The table below lists 19 crystals with the rock-salt structure with their elastic constant C44 and mean nearest-neighbour distance, all calculated with PBEsol in ABINIT.

| crystal | C44 (GPa) | mean nearest-neighbour distance (Å) |
|---|---|---|
| ZrC | 156.67 | 2.3354 |
| KH | 10.10 | 2.8018 |
| ScSb | 22.57 | 2.9028 |
| HfC | 176.11 | 2.3049 |
| BaS | 18.32 | 3.1773 |
| NbC | 172.50 | 2.2260 |
| PbTe | 14.96 | 3.2221 |
| GeTe | 29.48 | 2.9548 |
| NaH | 22.42 | 2.3970 |
| GeSe | 32.68 | 2.7805 |
| LiI | 15.00 | 2.9523 |
| CsH | 5.37 | 3.1253 |
| GeS | 36.20 | 2.6703 |
| PbS | 20.03 | 2.9532 |
| TaC | 183.81 | 2.2210 |
| SrS | 26.55 | 2.9848 |
| SnSe | 19.13 | 2.9726 |
| SnS | 18.94 | 2.8706 |
| SnTe | 17.80 | 3.1435 |

There is a general tendency for the mean nearest-neighbour distance to be smaller in crystals whose elastic constant C44 is higher. Compare SrS with KH. Although the elastic constant C44 of SrS (26.55 GPa) is higher than that of KH (10.10 GPa), the mean nearest-neighbour distance of SrS (2.9848 Å) is larger than that of KH (2.8018 Å).